**Electron affinity, minimum direct gap and ionisation energy of films that contain oxygen**

Here is a table of 14 films that contain oxygen with their electron affinity, minimum direct gap and ionisation energy, all calculated with MS2 in VASP 6.6.1. Before these calculations, the structures had been relaxed with a different method, r2SCAN.

```
crystal       crystal structure    film  electron affinity (eV)  minimum direct gap (eV)  ionisation energy (eV)
PbO2(100)                rutile  12.5 Å                    7.42                      0.4                     7.7
GeSnO4(001)              I4_1/a   5.4 Å                    6.19                      1.9                     8.0
SnO2(0001)               P3_221  10.4 Å                    5.47                      2.1                     7.5
SiGeO4(010)                Cmmm   6.1 Å                    5.22                      3.0                     8.2
ZnWO4(001)                 P2/c  12.3 Å                    4.98                      3.1                     7.9
NbBiO4(110)              Cmc2_1   7.6 Å                    4.22                      2.9                     6.9
SiO2(100)              P4_12_12  10.1 Å                    4.10                      2.8                     6.9
HfO2(001)                  Pbca  15.1 Å                    3.77                      3.7                     7.3
NaNO2(010)                 Imm2   5.4 Å                    3.66                      3.0                     6.7
ZrO2(100)              P4_2/mnm   9.7 Å                    3.40                      4.2                     7.6
Ca2PbO4(010)               Pbam   4.9 Å                    2.95                      2.1                     5.0
MgO(10-10)             wurtzite   5.7 Å                    2.45                      3.3                     5.6
Al2O3(100)                 C2/m  11.6 Å                    2.17                      5.0                     7.0
Y2O3(0001)                P-3m1  11.6 Å                    2.02                      4.5                     6.4
```

If you compare ionisation energies and electron affinities, the crystals with the higher ionisation energies mostly also have the larger electron affinities. ZrO2(100) and NbBiO4(110) are a case where the trend breaks. Although ZrO2(100) has the higher ionisation energy, at 7.6 eV versus 6.9 eV, its electron affinity is smaller, at 3.40 eV versus 4.22 eV.

Likewise, SiGeO4(010) has a higher ionisation energy than PbO2(100) (8.2 eV and 7.7 eV), while the electron affinity of SiGeO4(010), 5.22 eV, is smaller than the 7.42 eV found for PbO2(100). SiGeO4(010) has the highest ionisation energy, at 8.2 eV, while Ca2PbO4(010) has the lowest, at 5.0 eV.